### Films with (100) faces, with calculated band gap and ionisation energy

The table lists 15 films with (100) faces with their band gap and ionisation energy. All values were calculated with HSE06 in VASP. The crystal structures had been relaxed with PBE before these calculations.

| crystal | crystal structure | film | band gap (eV) | ionisation energy (eV) |
|---|---|---|---|---|
| TiO2(100) | P4_2/mnm | 13.9 Å | 3.7 | 8.605 |
| ZrTiO4(100) | I-4m2 | 3.9 Å | 5.3 | 8.268 |
| Al2O3(100) | C2/m | 17.4 Å | 5.9 | 8.133 |
| ZrHfO4(100) | I-4m2 | 8.0 Å | 5.5 | 7.802 |
| HfTiO4(100) | I-4m2 | 5.9 Å | 4.1 | 7.704 |
| ZrO2(100) | P4_2/nmc | 3.6 Å | 5.1 | 7.270 |
| Al2AsP(100) | P-4m2 | 13.9 Å | 1.6 | 5.934 |
| Li3PSe4(100) | I-42m | 6.0 Å | 2.9 | 5.831 |
| MgCd4TeS4(100) | I-4m2 | 8.6 Å | 2.0 | 5.768 |
| AlGaInAs3(100) | Imm2 | 4.2 Å | 2.2 | 5.614 |
| Al3Sb2P(100) | I-4m2 | 4.2 Å | 1.9 | 5.454 |
| Ga3Sb2As(100) | Imm2 | 4.3 Å | 1.8 | 5.388 |
| SiGe2(100) | Pmn2_1 | 6.0 Å, H-capped | 2.3 | 5.152 |
| HfSiSe(100) | P4/nmm | 3.6 Å | 0.5 | 5.095 |
| Si2Sn(100) | C2/m | 12.3 Å, H-capped | 1.2 | 4.812 |

Among these crystals, the band gap is largest for Al2O3(100) (5.9 eV). It is smallest for HfSiSe(100) (0.5 eV). The ionisation energy and the band gap tend to rise together. Where the ionisation energy is higher, the band gap is mostly larger too. Al2AsP(100) and SiGe2(100) go against this tendency. Al2AsP(100) has the higher ionisation energy of the two (5.934 eV against 5.152 eV). Yet its band gap is smaller (1.6 eV against 2.3 eV). Split the table by whether the crystals contain oxygen. The 6 that do have a mean band gap of 4.9 eV. The others average 1.8 eV.